I calculated outward shift of the neighbours and gap between filled and empty levels for 14 sulfur vacancies with PBE, using the unnamed code. The results are collected in the table below.

```
crystal,crystal structure,defect,mean outward shift of neighbours (Å),gap between filled and empty levels (eV)
Hg5Te2S3,R3m,"S vacancy (site 2 of 3), cell of 29 atoms",-0.076,0.0
BaHfS3,cubic perovskite,"S vacancy, cell of 39 atoms",0.131,0.0
CdHgTeS,P3m1,"S vacancy, cell of 35 atoms",0.726,0.0
LuHS,P4/nmm,"S vacancy, cell of 23 atoms",-0.006,0.0
PtSn2Se3S3,–,"S vacancy (site 1 of 3), sheet, cell of 26 atoms",0.094,0.3
SnSeS,–,"S vacancy, sheet, cell of 35 atoms",0.150,0.3
Sn2SeS3,–,"S vacancy, sheet, cell of 35 atoms",0.129,0.5
Mg6ZnS7,R-3m,"S vacancy (site 3 of 4), cell of 41 atoms",-0.083,0.5
Ga4In2SeS5,–,"S vacancy (site 1 of 5), sheet, cell of 35 atoms",-0.163,0.7
Cd5SeS4,R3m,"S vacancy (site 1 of 4), cell of 29 atoms",-0.244,1.0
MgS,rock salt,"S vacancy, cell of 53 atoms",-0.073,1.2
WS2,–,"S vacancy, sheet, cell of 35 atoms",-0.021,1.3
BaS2,C2/c,"S vacancy, cell of 23 atoms",-0.393,1.5
BeS,zinc blende,"S vacancy, cell of 53 atoms",-0.098,2.1
```

I find the largest outward shift of the neighbours for the S vacancy in CdHgTeS (0.726 Å) and the smallest for the S vacancy in BaS2 (-0.393 Å). Sorting by gap between filled and empty levels shows a tendency: the crystals with a larger gap between filled and empty levels mostly have a smaller outward shift of the neighbours. An exception is the S vacancy in Sn2SeS3: its gap between filled and empty levels (0.5 eV) is larger than that of the S vacancy in Hg5Te2S3 (0.0 eV), yet its outward shift of the neighbours (0.129 Å) is larger than that of the S vacancy in Hg5Te2S3 (-0.076 Å).